This table collects the calculated mean nearest-neighbour distance and band gap of 18 films that contain rubidium. All values come from PBE calculations carried out in GPAW.

| crystal | crystal structure | film | mean nearest-neighbour distance (Å) | band gap (eV) |
|---|---|---|---|---|
| RbC8(10-10) | P6/mmm | 8.6 Å | 1.61 | 0.0 |
| Rb2PtC2(11-20) | P-3m1 | 11.0 Å | 2.10 | 0.7 |
| Rb4AuIrC4(11-20) | P-3m1 | 11.0 Å | 2.11 | 0.5 |
| Rb2SnF6(10-10) | P-3m1 | 5.4 Å | 2.21 | 5.2 |
| Rb2TiCl6(111) | Fm-3m | 17.7 Å | 2.63 | 2.2 |
| Rb2TeCl6(111) | Fm-3m | 12.2 Å | 2.79 | 2.7 |
| RbYS2(11-20) | R-3m | 4.1 Å | 2.79 | 3.0 |
| CsRbClF(110) | P4mm | 9.5 Å | 2.87 | 4.5 |
| RbMnBr3(10-10) | P6_3/mmc | 13.2 Å | 2.88 | 1.2 |
| Rb2SnBr6(111) | Fm-3m | 19.1 Å | 2.90 | 1.5 |
| CsRb2Cl3(001) | – | 11 Å, Rb at the surface | 3.39 | 4.4 |
| Rb6AsP(11-20) | P-6m2 | 15.3 Å | 3.46 | 0.0 |
| RbKIBr(110) | P4/mmm | 3.5 Å | 3.54 | 3.9 |
| Cs2RbTlI4(11-20) | – | 11 Å, Tl at the surface | 3.57 | 3.5 |
| Cs2RbKI4(11-20) | – | 11 Å, K at the surface | 3.61 | 3.4 |
| CsRbI2(11-20) | R-3m | 8.1 Å | 3.73 | 3.2 |
| Rb3Bi(0001) | P6_3/mmc | 5.8 Å | 3.87 | 0.2 |
| CsRb2I3(110) | – | 10 Å, Rb at the surface | 3.91 | 3.0 |

In this table the band gap and the mean nearest-neighbour distance show no clear relation. The mean band gap is 0.4 eV for the 3 crystals that contain carbon and 2.8 eV for the remainder.